**Band gaps across crystals that contain bismuth**

The table below collects the band gaps for 12 crystals that contain bismuth, computed with LDA (VWN) in FLEUR. Before any of these calculations, the crystal structures had been relaxed with rev-vdW-DF2, which is another method. As for the mean atomic mass, that's read straight off the formula rather than computed.

```
crystal,band gap (eV),mean atomic mass (u)
GeBi4Te7 (P-3m1),0.36,150.1
SnBiSbTe4 (R3m),0.19,137.1
Pb2Bi2Se5 (P-3m1),0.29,136.4
GeBi2Sb2Te7 (P3m1),0.22,135.6
Ge2Bi2Te5 (R3m),0.22,133.5
MnGeBi2Te5 (P3m1),0.38,131.5
BiTeCl (P6_3mc),1.08,124.0
Ba2Bi2Se5 (P-3m1),0.41,120.8
AuBiNCl (R3m),0.16,113.9
MnBi2P2I2 (R-3m),0.00,112.7
GeBiSb3S7 (P3m1),0.31,72.6
Ge2BiSbS5 (P3m1),0.45,70.7
```

Of all the crystals here, BiTeCl gives the largest band gap, 1.08 eV, and MnBi2P2I2 the smallest band gap, 0.00 eV. There is no obvious connection in this table between the band gap of a crystal and its mean atomic mass.